For 10 crystals of two elements, the maximum zone-centre phonon frequency without LO shift and volume per atom were calculated with RPBE in GPAW. The results are given in the following table. The values of mean atomic mass were taken from the formulas and are not outputs of the calculations.

| crystal | structure | max. phonon at Γ, no LO shift (cm⁻¹) | mean atomic mass (u) | volume per atom (Å³) |
|---|---|---|---|---|
| HgTe | wurtzite | 116.86 | 164.1 | 38.52 |
| YBi | rock salt | 131.75 | 148.9 | 32.59 |
| HfRu | CsCl type | 158.58 | 139.8 | 17.44 |
| AuPd3 | Cu3Au type | 181.27 | 129.1 | 16.47 |
| CdTe | wurtzite | 126.86 | 120.0 | 37.56 |
| Pd3Sn | Cu3Au type | 181.33 | 109.5 | 16.90 |
| YAs | rock salt | 169.71 | 81.9 | 25.28 |
| GaCo | CsCl type | 221.16 | 64.3 | 12.37 |
| TiGe | zinc blende | 236.60 | 60.2 | 25.70 |
| CdF2 | fluorite | 272.10 | 50.1 | 14.24 |

At 272.10 cm⁻¹, the maximum zone-centre phonon frequency without LO shift of CdF2 is the highest in this set. That of HgTe, at 116.86 cm⁻¹, is the lowest. As a rule, though not without exceptions, the crystals with the higher maximum zone-centre phonon frequency without LO shift are those with the lower mean atomic mass. The tendency is not followed by HfRu and CdTe. Here HfRu has the higher maximum zone-centre phonon frequency without LO shift, 158.58 cm⁻¹ compared with 126.86 cm⁻¹, while its mean atomic mass of 139.8 u is higher than the value of 120.0 u for CdTe.